## Crystals of space group Pm that contain germanium: formation energy and volume per atom

This table holds calculated formation energy and volume per atom of 8 crystals of space group Pm that contain germanium. Method: r2SCAN, program: the unnamed code. The atomic mass column is taken from the chemical formula alone.

| crystal | formation energy (eV/atom) | volume per atom (Å³) | mean atomic mass (u) |
|---|---|---|---|
| Ni2PdPtSiGe3 | -0.3889 | 14.51 | 83.11 |
| ZrSi2Ge3N8 | -0.6879 | 12.43 | 34.10 |
| Ge5C3 | 0.5460 | 14.30 | 49.90 |
| Ni6Pt2Si7Ge | -0.4925 | 12.90 | 63.22 |
| HfSi2Ge3N8 | -0.7113 | 12.37 | 40.33 |
| IrRu7Si6Ge2 | -0.5103 | 13.78 | 75.84 |
| Ni2PdPtSi2Ge2 | -0.4298 | 14.14 | 77.54 |
| TiSi2Ge3N8 | -0.7313 | 11.92 | 31.00 |

Of all crystals here, Ni2PdPtSiGe3 has the largest volume per atom and TiSi2Ge3N8 the smallest. Where the formation energy is higher, the volume per atom is usually larger too. The trend fails for Ge5C3 against Ni2PdPtSiGe3. Formation energy: 0.5460 eV/atom and -0.3889 eV/atom. Volume per atom: 14.30 Å³ and 14.51 Å³. So Ge5C3 has the higher formation energy, yet its volume per atom is smaller.